A table of Grüneisen parameter, elastic constant C33 and bulk modulus for crystals of two elements

In this section we turn to 10 crystals of two elements, whose Grüneisen parameter, elastic constant C33 and bulk modulus were calculated with PBEsol using VASP and are set out in the table below.

| crystal | Grüneisen parameter at 300 K | C33 (GPa) | bulk modulus (GPa) |
|---|---|---|---|
| AuF (I4_1/amd) | 0.3 | 43 | 26.32 |
| AlPt3 (I4/mcm) | 2.4 | 334 | 250.45 |
| LuAg2 (I4/mmm) | 1.9 | 166 | 96.02 |
| SiO2 (P4_32_12) | 0.6 | 45 | 14.08 |
| InSb (wurtzite) | 0.5 | 85 | 42.84 |
| HgS (P6_3mc) | 0.3 | 93 | 59.96 |
| SiS2 (P4_12_12) | 0.7 | 33 | 26.37 |
| Mn2B (I4/mcm) | 1.8 | 542 | 346.29 |
| YAu2 (I4/mmm) | 2.2 | 225 | 115.38 |
| TaNi3 (I4/mmm) | 1.9 | 356 | 245.12 |

Comparing the bulk modulus with the Grüneisen parameter, one finds that the two mostly rise together, a higher bulk modulus going with a larger Grüneisen parameter in most of the table. The tendency does not hold everywhere. Compared with YAu2, Mn2B has the higher bulk modulus (346.29 GPa against 115.38 GPa) but a Grüneisen parameter that is smaller, 1.8 against 2.2.